**Results for crystals of three elements: effective hole mass and band gap**

For 12 crystals of three elements, the table shows the effective hole mass and band gap. These were obtained from SCAN calculations in VASP. The crystal structures had been relaxed with PBE before these calculations. The mean atomic mass depends only on the formula, not on the calculations.

```
crystal,structure,hole mass (mₑ),band gap (eV),mean atomic mass (u)
Li6CoO4,P4_2/nmc,3.7,2.00,15.0
Li6HgO4,P4_2/nmc,2.4,2.19,27.8
Zr3GeO8,P2/m,2.0,2.72,39.5
LiNbO3,R3c,1.9,3.86,29.6
Li6ZnO4,P4_2/nmc,1.9,4.14,15.5
ZnSnO3,R32,1.8,1.48,46.4
NaLiSe,half-Heusler,0.8,3.08,36.3
AlInS3,R3c,0.7,1.96,47.6
ZrHfS4,Pc,0.5,1.10,66.3
HfTiS4,Pc,0.5,0.60,59.1
HfSn5C6,P31m,0.4,1.82,70.3
BiSbTe3,Pmc2_1,0.2,0.43,142.7
```

The effective hole mass is largest for Li6CoO4, with 3.7 mₑ. It is smallest for BiSbTe3, with 0.2 mₑ. As a tendency, the effective hole mass is smaller in crystals whose mean atomic mass is higher. This does not hold for every pair. Zr3GeO8 and LiNbO3 go against this tendency. The mean atomic mass of Zr3GeO8 is higher, 39.5 u against 29.6 u. Yet its effective hole mass is larger, 2.0 mₑ against 1.9 mₑ. The effective hole mass averages 2.3 mₑ over the 6 crystals that contain oxygen. Over the rest it averages 0.5 mₑ.